**Crystals with the cubic perovskite structure that contain oxygen: density and lattice parameter a**

Listed are 17 crystals with the cubic perovskite structure that contain oxygen together with their density and lattice parameter a. The numbers come from calculations with r2SCAN, run in VASP 6.6.1.

| crystal | density (g/cm³) | a (Å) |
|---|---|---|
| LaYO3 | 5.786 | 4.294 |
| LaLuO3 | 7.964 | 4.226 |
| LaInO3 | 7.061 | 4.140 |
| BaWO3 | 9.228 | 4.050 |
| GeSnO3 | 6.162 | 4.010 |
| BaTiO3 | 6.062 | 3.998 |
| RbWO3 | 8.367 | 3.978 |
| TaAgO3 | 8.989 | 3.963 |
| LaFeO3 | 6.837 | 3.892 |
| GdGaO3 | 8.204 | 3.818 |
| TiZnO3 | 4.847 | 3.809 |
| GaInO3 | 7.051 | 3.797 |
| NiBiO3 | 9.692 | 3.782 |
| AlBiO3 | 8.891 | 3.757 |
| YCuO3 | 6.317 | 3.749 |
| SrSiO3 | 5.534 | 3.662 |
| YBO3 | 5.913 | 3.462 |

Of all entries, NiBiO3 has the highest density (9.692 g/cm³) and TiZnO3 has the lowest density (4.847 g/cm³). The density does not appear to depend in any clear way on the lattice parameter a for these crystals.

Averaged over the 3 crystals that contain yttrium, the density is 6.005 g/cm³, compared with 7.492 g/cm³ for the rest. A similar lattice parameter a does not guarantee a similar density. Compare GaInO3 (3.797 Å, 7.051 g/cm³) with NiBiO3 (3.782 Å, 9.692 g/cm³).